### Computed band gap, effective hole mass and volume per atom for a set of crystals that contain bismuth

The table below collects the band gap, effective hole mass and volume per atom for 7 crystals that contain bismuth. Every value comes from an r2SCAN calculation carried out in the unnamed plane-wave code.

```
crystal,structure,band gap (eV),hole mass (mₑ),volume per atom (Å³)
Sr2ZnBiP,P2_1/m,0.629,0.122,31.1
LaNiBi,half-Heusler,0.504,0.172,25.1
Ca4BiAsO,I4mm,1.454,0.305,24.8
NbBiO4,Cmmm,1.680,0.377,14.1
YBiSeO2,Cmcm,1.905,0.632,18.0
Ag2BiO3,Pnn2,0.973,1.211,15.2
Cu2BiSbS4,Pmn2_1,0.909,5.110,21.4
```

- Of all entries, YBiSeO2 has the largest band gap, at 1.905 eV, while LaNiBi has the smallest band gap, at 0.504 eV.
- The band gaps and volumes per atom in the table broadly move in opposite directions, so that a crystal with a larger band gap usually has a smaller volume per atom.
- An example that runs the other way is Sr2ZnBiP, whose band gap of 0.629 eV is larger than the 0.504 eV of LaNiBi, while its volume per atom, 31.1 Å³, is larger than the 25.1 Å³ found for LaNiBi.